Calculated Fermi velocity and net spin moment per atom for crystals of space group C2/m

Listed below are the Fermi velocity and net spin moment per atom of 10 crystals of space group C2/m, as calculated with WC in FLEUR. All calculations start from structures relaxed beforehand with PBEsol.

```
crystal  mean Fermi velocity (×10⁵ m/s)  net moment per atom (μB)
NiCu                               2.34                      0.09
LiNiO2                             1.45                      0.25
FeAu3                              4.12                      0.76
FePt3                              3.50                      0.94
Co2PdPt                            3.21                      1.07
FeNi3                              2.56                      1.11
Fe2PdPt                            3.56                      1.58
FeCo2Pd                            2.84                      1.64
MnFeCo2                            2.55                      2.00
Mn2PdPt                            3.46                      2.02
```

The net spin moment per atom is largest for Mn2PdPt (2.02 μB) and smallest for NiCu (0.09 μB). The net spin moment per atom does not follow the Fermi velocity in any clear way in this set. Among the entries, 3 crystals contain nickel. Their net spin moment per atom averages 0.48 μB, and that of the other crystals 1.43 μB.